Calculated Poisson's ratio and c-axis Drude plasma energy, crystals of space group P3m1 that contain ruthenium

The table below lists the Poisson's ratio and c-axis Drude plasma energy of 9 crystals of space group P3m1 that contain ruthenium, all calculated with PBEsol in the unnamed code. Calculations like these do not tell whether a crystal can be made. Some of the crystals listed exist only on paper.

| crystal | Poisson's ratio | c-axis Drude plasma energy (eV) |
|---|---|---|
| NiIrRu2 | 0.2939 | 6.2 |
| Al3NiCuRu | 0.3647 | 5.3 |
| AgRhRu2 | 0.3108 | 5.1 |
| Cu2AgRu | 0.3561 | 5.1 |
| CuAgRu | 0.3543 | 5.0 |
| AlCuIrRu | 0.2904 | 4.8 |
| Al3CoNiRu | 0.2816 | 4.3 |
| AlNiRu | 0.3069 | 3.6 |
| RuMoSiC | 0.3653 | 3.0 |

Across these crystals, the c-axis Drude plasma energy showed no clear dependence on the Poisson's ratio. RuMoSiC came out with the highest Poisson's ratio (0.3653), while Al3CoNiRu had the lowest Poisson's ratio (0.2816). Al3NiCuRu and RuMoSiC had nearly the same Poisson's ratio (0.3647 and 0.3653) but clearly different values of c-axis Drude plasma energy (5.3 eV and 3.0 eV). For the 4 crystals that contain copper, the mean Poisson's ratio came to 0.3414. For the remaining crystals it came to 0.3117.